### Calculated outward shift of the neighbours, gap between filled and empty levels and maximum shift of a host atom for oxygen vacancies

All 8 oxygen vacancies in the table were run with r2SCAN in VASP 6.6.1, and the columns give outward shift of the neighbours, gap between filled and empty levels and maximum shift of a host atom.

| crystal | crystal structure | defect | mean outward shift of neighbours (Å) | gap between filled and empty levels (eV) | max. shift of a host atom (Å) |
|---|---|---|---|---|---|
| SiO2 | Fddd | O vacancy (site 2 of 2), cell of 35 atoms | −0.277 | 5.9 | 0.279 |
| Si2GeSnO8 | C2 | O vacancy (site 2 of 4), cell of 23 atoms | −0.292 | 3.9 | 0.470 |
| BiAsO4 | P2_1/c | O vacancy (site 3 of 4), cell of 23 atoms | −0.223 | 3.6 | 0.236 |
| ScInSi2O7 | C2 | O vacancy (site 4 of 4), cell of 32 atoms | −0.163 | 3.0 | 0.308 |
| YAlO3 | Imma | O vacancy (5-fold site), cell of 39 atoms | 0.004 | 2.1 | 0.051 |
| LaYO3 | P3m1 | O vacancy (3-fold site), cell of 29 atoms | 0.073 | 1.3 | 0.479 |
| Ta3NbO10 | Pm | O vacancy (site 7 of 10), cell of 27 atoms | 0.953 | 0.6 | 0.953 |
| WMoO6 | P4mm | O vacancy (next to 1 W), cell of 31 atoms | 0.452 | 0.0 | 0.452 |

The O vacancy in SiO2 has the largest gap between filled and empty levels here (5.9 eV), and the O vacancy in WMoO6 the smallest (0.0 eV). There is a tendency for outward shift of the neighbours and gap between filled and empty levels to move in opposite directions: where the outward shift of the neighbours is larger, the gap between filled and empty levels is usually smaller. Compare the O vacancy in SiO2 with the O vacancy in Si2GeSnO8: the O vacancy in SiO2 has the larger outward shift of the neighbours, −0.277 Å against −0.292 Å, while its gap between filled and empty levels of 5.9 eV is larger than the 3.9 eV of the O vacancy in Si2GeSnO8. The 3 crystals that contain silicon have a mean gap between filled and empty levels of 4.3 eV, the others one of 1.5 eV.